Calculated density of states near the Fermi level, formation energy and volume per atom in crystals that contain antimony

Here 6 crystals that contain antimony are listed with density of states near the Fermi level, formation energy and volume per atom. These values were calculated in SIESTA 5.4.2 with PBE.

| crystal | DOS within 0.2 eV of the Fermi level (states/eV per atom) | formation energy (eV/atom) | volume per atom (Å³) |
|---|---|---|---|
| BaLaMn2Sb4 (I4mm) | 0.52 | -0.62 | 28.625 |
| Ga2Pt3Sb2 (C2/m) | 0.38 | -0.43 | 20.654 |
| Ga2Ru3Sb2 (C2/m) | 0.66 | -0.04 | 19.346 |
| MnCu3Sb2 (P4mm) | 0.37 | 0.10 | 17.488 |
| In4BiSbP2 (Cm) | 0.10 | -0.08 | 32.562 |
| Ca2FeSbO6 (P4/mmm) | 0.22 | -2.02 | 12.621 |

The formation energy does not follow the density of states near the Fermi level in any clear way here. The formation energy ranges from -2.02 eV/atom for Ca2FeSbO6 to 0.10 eV/atom for MnCu3Sb2.